**Debye temperature, mean nearest-neighbour distance and Poisson's ratio computed for crystals of three elements**

For 13 crystals of three elements, the table reports Debye temperature, mean nearest-neighbour distance and Poisson's ratio as obtained from calculations with MACE-MPA-0. These calculations were carried out in MACE. The mean atomic mass is not a calculated result. It follows directly from the chemical formula.

```
crystal            elastic Debye temperature (K)  mean nearest-neighbour distance (Å)  mean atomic mass (u)  Poisson's ratio
GePb3C2 (C222_1)                          195.37                                2.402                 119.7            0.318
CeGd2O3 (I-4m2)                           232.20                                2.328                  83.8            0.349
Al2CoPd6 (Cm)                             300.75                                2.591                  83.5            0.364
Mg5SeS4 (R3m)                             331.18                                2.483                  32.9            0.347
Al5CoPt (Cm)                              345.01                                2.540                  55.6            0.347
Ti2AlCu (P4/mmm)                          427.25                                2.742                  46.6            0.308
TiRu2W (P4/mmm)                           428.66                                2.637                 108.5            0.309
Ga3In2N5 (R3m)                            444.21                                2.009                  50.9            0.283
Mn2Ni9Pt (P4/mmm)                         454.91                                2.532                  69.4            0.289
CoNiRu (I4mm)                             501.34                                2.532                  72.9            0.274
Nb2CuSi2 (Immm)                           526.72                                2.448                  61.1            0.292
TiZnO3 (Pna2_1)                           543.35                                1.906                  32.2            0.296
NbCr2Si6 (C222)                           735.26                                2.476                  40.6            0.221
```

In most cases, a higher Poisson's ratio goes with a lower Debye temperature. The trend does not hold for TiZnO3 relative to Ga3In2N5. The Poisson's ratio is higher for TiZnO3 (0.296) than for Ga3In2N5 (0.283). The Debye temperature of TiZnO3 (543.35 K) is nonetheless higher than that of Ga3In2N5 (444.21 K). Al2CoPd6 likewise breaks the pattern relative to GePb3C2. It has the higher Poisson's ratio of the two, 0.364 compared with 0.318. Its Debye temperature is nonetheless higher, 300.75 K compared with 195.37 K. Of the crystals listed, NbCr2Si6 has the highest Debye temperature, at 735.26 K. The lowest Debye temperature belongs to GePb3C2, at 195.37 K.